# The volume per atom, density and formation energy of crystals of three elements

This table gives calculated volume per atom, density and formation energy for 10 crystals of three elements. The method is MACE-MPA-0, and the program is MACE. Mean atomic masses are given by the formula of each crystal and are not results of the calculations.

```
crystal           volume per atom (Å³)  mean atomic mass (u)  density (g/cm³)  formation energy (eV/atom)
Zr2HfO6 (P-3m1)                  11.25                 50.77            7.491                      -3.521
Y3ScO6 (P-3m1)                   15.03                 40.77            4.505                      -3.490
Hf2ZnO5 (Cmcm)                   13.76                 62.79            7.579                      -3.125
LiIO3 (P6_3)                     13.87                 36.37            4.353                      -1.168
BaCu2O2 (I4/mmm)                 14.37                 59.28            6.850                      -1.052
Zn3Se2S (P-3m1)                  18.35                 64.36            5.822                      -0.445
FeSbAs (Pmn2_1)                  17.47                 84.18            7.999                      -0.121
MnNi6Pt (Fm-3m)                  11.89                 75.27           10.514                      -0.105
Mn2GaB (Pmn2_1)                  11.28                 47.60            7.005                      -0.088
Al8CuAg3 (C222)                  17.18                 50.25            4.858                       0.010
```

The density ranges from 4.353 g/cm³ for LiIO3 to 10.514 g/cm³ for MnNi6Pt. As a rule, though not without exceptions, a higher density goes with a higher mean atomic mass in this table.

Zr2HfO6 and Zn3Se2S go against the tendency. With 7.491 g/cm³ against 5.822 g/cm³, the density of Zr2HfO6 is higher, while its mean atomic mass, 50.77 u, is lower than that of Zn3Se2S, 64.36 u. Volume per atom: 18.35 Å³ for Zn3Se2S, 11.25 Å³ for Zr2HfO6. This explains why Zn3Se2S is less dense than Zr2HfO6 even with the heavier atoms, because density is mass per atom divided by volume per atom.